Table of minimum direct gap, electron affinity, surface energy and mean nearest-neighbour distance for films with (110) faces

Listed here are the minimum direct gap, electron affinity, surface energy and mean nearest-neighbour distance of 12 films with (110) faces. All values were obtained from PBE calculations run in Quantum ESPRESSO.

| crystal | crystal structure | film | minimum direct gap (eV) | electron affinity (eV) | surface energy (J/m²) | mean nearest-neighbour distance (Å) |
|---|---|---|---|---|---|---|
| Ca4ZnO5(110) | I4/m | 21.1 Å | 2.33 | 1.34 | 1.1 | 2.2545 |
| LiI(110) | rock salt | 10.6 Å | 3.59 | 2.19 | 0.2 | 2.8607 |
| CsAu(110) | CsCl type | 12.4 Å | 1.49 | 2.31 | 0.1 | 3.7045 |
| Na2Se(110) | antifluorite | 9.7 Å | 2.07 | 2.59 | 0.3 | 2.8979 |
| Ba3ZnP2S(110) | P4/mmm | 9.9 Å | 0.54 | 2.80 | 0.3 | 2.7239 |
| RbAu(110) | CsCl type | 14.8 Å | 0.82 | 2.84 | 0.1 | 3.5879 |
| ZnBeO2(110) | I-42d | 6.1 Å | 2.91 | 3.59 | 1.0 | 1.6747 |
| SiO2(110) | rutile | 6.0 Å | 4.14 | 3.97 | 0.8 | 1.7085 |
| BN(110) | zinc blende | 12.8 Å | 3.02 | 4.15 | 2.8 | 1.5372 |
| InN(110) | zinc blende | 8.9 Å | 0.48 | 4.74 | 1.3 | 2.1360 |
| AlP(110) | zinc blende | 5.8 Å | 0.57 | 5.16 | 1.0 | 2.3542 |
| SnSiO4(110) | I4_1/amd | 11.6 Å | 1.76 | 6.13 | 0.9 | 1.7331 |

Of all entries, CsAu(110) has the largest mean nearest-neighbour distance, at 3.7045 Å, while BN(110) has the smallest mean nearest-neighbour distance, at 1.5372 Å. Where a crystal has a higher surface energy than another, its mean nearest-neighbour distance is in most cases smaller. A counterexample is given by Ca4ZnO5(110) and SiO2(110). Although Ca4ZnO5(110) has the higher surface energy (1.1 J/m² against 0.8 J/m²), a larger mean nearest-neighbour distance is obtained for it (2.2545 Å against 1.7085 Å).